**Calculated maximum shift of a host atom and outward shift of the neighbours of bismuth vacancies**

In this experiment the maximum shift of a host atom and outward shift of the neighbours of 15 bismuth vacancies were computed with PBEsol, and VASP was used for all runs. The table collects the results.

```
crystal    crystal structure                                                                  defect  max. shift of a host atom (Å)  mean outward shift of neighbours (Å)
InBiSe3                    –                                     Bi vacancy, sheet, cell of 19 atoms                            2.4                                 0.434
LaFeBi2O6                 R3                              Bi vacancy (site 1 of 2), cell of 29 atoms                            0.5                                 0.321
Na3BiO4                 P2/c                                            Bi vacancy, cell of 31 atoms                            0.3                                 0.258
LiRuBi2O6                 R3                              Bi vacancy (site 1 of 2), cell of 29 atoms                            0.7                                 0.245
NaBiSeS                  R3m                                            Bi vacancy, cell of 27 atoms                            0.3                                 0.174
InBiH6                P4/mmm                                            Bi vacancy, cell of 31 atoms                            0.2                                 0.169
AlBiO3                   R3c                                            Bi vacancy, cell of 39 atoms                            0.2                                 0.144
Sc2InBiN4             P4/mmm                                            Bi vacancy, cell of 31 atoms                            0.1                                 0.050
CdBiS2Br                C2/m                                            Bi vacancy, cell of 29 atoms                            0.7                                 0.050
ZrCoBi          half-Heusler                                            Bi vacancy, cell of 23 atoms                            0.0                                 0.047
Au2Bi            cubic Laves                                            Bi vacancy, cell of 23 atoms                            0.1                                −0.053
In2BiSb                  R3m  Bi vacancy, +0.8% biaxial strain in the (0001) plane, cell of 27 atoms                            0.7                                −0.354
NaBiF6                 Fm-3m                                            Bi vacancy, cell of 31 atoms                            0.4                                −0.407
In3Bi2Sb                P3m1                              Bi vacancy (site 1 of 2), cell of 23 atoms                            0.7                                −0.421
GaBi             zinc blende                                            Bi vacancy, cell of 31 atoms                            0.9                                −0.853
```

For this set of crystals, knowing the maximum shift of a host atom says little about the outward shift of the neighbours.